Calculations with LDA in VASP gave the lattice parameter c, density of states near the Fermi level, volume per atom and Fermi velocity of the 13 crystals with the hcp structure in this table.

| crystal | c (Å) | DOS within 0.2 eV of the Fermi level (states/eV per atom) | volume per atom (Å³) | mean Fermi velocity (×10⁵ m/s) |
|---|---|---|---|---|
| La | 5.86 | 1.73 | 32.557 | 3.903 |
| Sm | 5.63 | 8.56 | 30.445 | 0.603 |
| Y | 5.49 | 1.94 | 29.868 | 2.589 |
| Ge | 4.98 | 0.42 | 18.158 | 14.559 |
| Mo | 4.79 | 1.31 | 15.372 | 5.227 |
| Au | 4.75 | 0.29 | 16.670 | 12.877 |
| Zn | 4.73 | 0.18 | 13.616 | 14.671 |
| Al | 4.70 | 0.41 | 16.018 | 15.132 |
| Ag | 4.63 | 0.29 | 16.105 | 12.915 |
| V | 4.63 | 1.62 | 12.907 | 3.501 |
| Os | 4.30 | 0.58 | 13.830 | 8.117 |
| Ni | 3.98 | 1.95 | 10.072 | 2.174 |
| Fe | 3.81 | 1.16 | 9.572 | 3.897 |

Crystals with a larger volume per atom mostly have a larger lattice parameter c. Ag breaks this tendency: its volume per atom is larger than that of Zn (16.105 Å³ against 13.616 Å³), yet its lattice parameter c is smaller (4.63 Å against 4.73 Å). The largest volume per atom belongs to La, at 32.557 Å³, and the smallest volume per atom to Fe, at 9.572 Å³.